Computed volume per atom and density of crystals that contain silicon

We calculated the volume per atom and density of 10 crystals that contain silicon with MACE-MPA-0 in MACE, and the table collects the results.

| crystal | volume per atom (Å³) | density (g/cm³) |
|---|---|---|
| TiSi3O8 (Fmm2) | 19.61 | 1.835 |
| Mg2SiSnN4 (Pm) | 12.70 | 4.108 |
| SiGeC (P3m1) | 14.18 | 4.400 |
| ZnSi2SnO7 (C2) | 11.73 | 4.535 |
| Si4Ge7Sn5 (P3m1) | 25.99 | 4.850 |
| Zr4Ti3VSi8 (Pm) | 16.12 | 5.050 |
| SrAg2Si2 (I4/mmm) | 20.85 | 5.727 |
| RuSi (rock salt) | 14.63 | 7.331 |
| Ni8Si3Ge (Imm2) | 11.21 | 7.735 |
| TaSi2 (P6/mmm) | 15.02 | 8.736 |

Sorting the crystals by volume per atom gives no clear pattern in their density. In g/cm³, density is 1.6605 times the mean atomic mass in u divided by the volume per atom in Å³. The volume per atom ranges from 11.21 Å³ for Ni8Si3Ge to 25.99 Å³ for Si4Ge7Sn5.